## Table of change in volume per atom and density of states near the Fermi level, point defects in crystals that contain lead

Calculated values (PBEsol, GPAW 26.7.0) of the change in volume per atom and density of states near the Fermi level are tabulated for 12 point defects in crystals that contain lead.

```json
[
  {"crystal": "GePb", "crystal structure": "zinc blende", "defect": "25% Al", "change in volume (%)": -7.070, "DOS within 0.4 eV of the Fermi level (states/eV per atom)": 0.3},
  {"crystal": "Li3Pb", "crystal structure": "Fm-3m", "defect": "Ag-doped, cell of 32 atoms", "change in volume (%)": -0.937, "DOS within 0.4 eV of the Fermi level (states/eV per atom)": 0.3},
  {"crystal": "Si3Ge5Pb2", "crystal structure": "I-4m2", "defect": "20% P", "change in volume (%)": -1.421, "DOS within 0.4 eV of the Fermi level (states/eV per atom)": 0.3},
  {"crystal": "Li6PtPb2", "crystal structure": "P-62m", "defect": "Sb-doped, cell of 27 atoms", "change in volume (%)": -0.155, "DOS within 0.4 eV of the Fermi level (states/eV per atom)": 0.3},
  {"crystal": "SiGePbC", "crystal structure": "P3m1", "defect": "25% Sb", "change in volume (%)": 4.195, "DOS within 0.4 eV of the Fermi level (states/eV per atom)": 0.2},
  {"crystal": "Ge3Pb", "crystal structure": "P6_3mc", "defect": "Sb-doped, cell of 32 atoms", "change in volume (%)": -0.165, "DOS within 0.4 eV of the Fermi level (states/eV per atom)": 0.2},
  {"crystal": "Ge2PbC3", "crystal structure": "P3m1", "defect": "P-doped, cell of 24 atoms", "change in volume (%)": -4.007, "DOS within 0.4 eV of the Fermi level (states/eV per atom)": 0.2},
  {"crystal": "GePb3C2", "crystal structure": "P3m1", "defect": "12.5% B", "change in volume (%)": -0.207, "DOS within 0.4 eV of the Fermi level (states/eV per atom)": 0.2},
  {"crystal": "CdPbTe2", "crystal structure": "R-3m", "defect": "14.3% Al", "change in volume (%)": -2.172, "DOS within 0.4 eV of the Fermi level (states/eV per atom)": 0.2},
  {"crystal": "Si5Ge6Pb", "crystal structure": "P3m1", "defect": "6.67% Bi", "change in volume (%)": 2.682, "DOS within 0.4 eV of the Fermi level (states/eV per atom)": 0.2},
  {"crystal": "Si2Ge3Pb", "crystal structure": "Cm", "defect": "12.5% Al", "change in volume (%)": 0.447, "DOS within 0.4 eV of the Fermi level (states/eV per atom)": 0.1},
  {"crystal": "Ag5Pb2O6", "crystal structure": "P-31m", "defect": "25% In", "change in volume (%)": -2.202, "DOS within 0.4 eV of the Fermi level (states/eV per atom)": 0.1}
]
```

In this set, the change in volume per atom and the density of states near the Fermi level appear unrelated. A mean change in volume per atom of 1.476 % is found for the 4 crystals that contain silicon, against -2.114 % for the rest.